Calculated mean nearest-neighbour distance and effective electron mass for crystals that contain fluorine

The mean nearest-neighbour distance and effective electron mass given below were computed for 10 crystals that contain fluorine at the SCAN level, with GPAW 26.7.0 used for all runs.

| crystal | structure | mean nearest-neighbour distance (Å) | electron mass (mₑ) |
|---|---|---|---|
| CaF2 | fluorite | 2.35 | 0.6 |
| Na3GaF6 | Fm-3m | 2.11 | 0.6 |
| K3TeF | Pm-3m | 2.83 | 0.3 |
| Na3YF6 | Fm-3m | 2.31 | 0.6 |
| Na3ScF6 | Fm-3m | 2.19 | 0.6 |
| LiF | rock salt | 2.01 | 0.9 |
| K2SiF6 | Fm-3m | 1.96 | 0.6 |
| KF | rock salt | 2.64 | 0.5 |
| TlF | rock salt | 2.77 | 0.3 |
| Na3TlF6 | Fm-3m | 2.31 | 0.6 |

Of all entries, K3TeF has the largest mean nearest-neighbour distance, at 2.83 Å, while K2SiF6 has the smallest mean nearest-neighbour distance, at 1.96 Å. Mean nearest-neighbour distance and effective electron mass run roughly against each other: the crystals with a larger mean nearest-neighbour distance mostly have a smaller effective electron mass. An exception is found for LiF and K2SiF6: LiF has the larger mean nearest-neighbour distance of the two (2.01 Å against 1.96 Å), yet its effective electron mass is larger (0.9 mₑ against 0.6 mₑ).